Single layers that contain tellurium: calculated in-plane Young's modulus, band gap and mean nearest-neighbour distance

The values in the table were obtained from r2SCAN calculations in VASP and cover the in-plane Young's modulus, band gap and mean nearest-neighbour distance of 7 single layers that contain tellurium.

| crystal | in-plane Young's modulus (N/m) | band gap (eV) | mean nearest-neighbour distance (Å) |
|---|---|---|---|
| YTeI | 30.7 | 2.506 | 3.0563 |
| SbTeCl | 33.2 | 1.794 | 2.9088 |
| PbTe | 45.4 | 1.548 | 3.0055 |
| SnTeSe | 46.1 | 0.000 | 2.8550 |
| BiTeCl | 30.6 | 2.090 | 2.9754 |
| Al3GaTeSeS2 | 78.3 | 1.572 | 2.4144 |
| AlGa3TeSeS2 | 77.0 | 1.452 | 2.4160 |

Crystals with a larger mean nearest-neighbour distance mostly had a lower in-plane Young's modulus. YTeI did not follow this tendency. Its mean nearest-neighbour distance was larger than that of BiTeCl (3.0563 Å against 2.9754 Å), yet its in-plane Young's modulus was higher, at 30.7 N/m against 30.6 N/m. Of the crystals in the table, YTeI had the largest mean nearest-neighbour distance, at 3.0563 Å, and Al3GaTeSeS2 the smallest mean nearest-neighbour distance, at 2.4144 Å.